**Data: distance to the site's neighbours and density of states near the Fermi level of point defects in crystals that contain gallium**

Below are distance to the site's neighbours and density of states near the Fermi level for 13 point defects in crystals that contain gallium. The values were computed with PBE, using the unnamed plane-wave code.

```
crystal      crystal structure                                                              defect  mean distance to neighbours (Å)  DOS within 0.4 eV of the Fermi level (states/eV per atom)
La3Ga2In3Tl                 P3                                          Pb-doped, cell of 27 atoms                           3.2962                                                       0.63
GaBi                    P4/nmm                                                            12.5% Cd                           3.2256                                                       0.40
GaInTe2                 P4/mmm                                                            12.5% Pb                           3.1391                                                       0.43
Al3Ga2                    C2/m                                          Sn-doped, cell of 40 atoms                           3.0088                                                       0.38
GaInSbP                   P3m1  Sn-doped, +2% biaxial strain in the (0001) plane, cell of 36 atoms                           2.7978                                                       0.21
SrAl2GaSi                P-3m1                                          Sn-doped, cell of 40 atoms                           2.7601                                                       0.32
GaInSe3                    R3c                                                              25% Ge                           2.7230                                                       0.16
Ga2SbAs                    R3m                                          Cd-doped, cell of 28 atoms                           2.7138                                                       0.14
AlGa5Ru6                  Pmmm                                                            8.33% Cu                           2.6630                                                       0.66
Ga2In2Sb3As                R3m                                          Si-doped, cell of 32 atoms                           2.6575                                                       0.11
Ga7Sb6As                   R3m                                                            16.7% Se                           2.6191                                                       0.16
ScGa2InSe6               P-3m1                                          As-doped, cell of 30 atoms                           2.4712                                                       0.29
AlGa2PN2                  P3m1                                                            6.25% Ge                           2.0057                                                       0.08
```

Crystals with a larger distance to the site's neighbours mostly have a higher density of states near the Fermi level as well. Against the tendency: distance to the site's neighbours 3.0088 Å for Sn-doped Al3Ga2 and 2.6630 Å for AlGa5Ru6 with 8.33% Cu, density of states near the Fermi level 0.38 states/eV per atom and 0.66 states/eV per atom. The density of states near the Fermi level of Sn-doped Al3Ga2 is thus lower despite its larger distance to the site's neighbours. Compared with As-doped ScGa2InSe6, Cd-doped Ga2SbAs too has the larger distance to the site's neighbours (2.7138 Å against 2.4712 Å) but a density of states near the Fermi level that is lower (0.14 states/eV per atom against 0.29 states/eV per atom). Cd-doped Ga2SbAs and AlGa5Ru6 with 8.33% Cu have nearly the same distance to the site's neighbours (2.7138 Å and 2.6630 Å) but clearly different densities of states near the Fermi level (0.14 states/eV per atom and 0.66 states/eV per atom). Pb-doped La3Ga2In3Tl has the largest distance to the site's neighbours in the table (3.2962 Å), AlGa2PN2 with 6.25% Ge the smallest (2.0057 Å).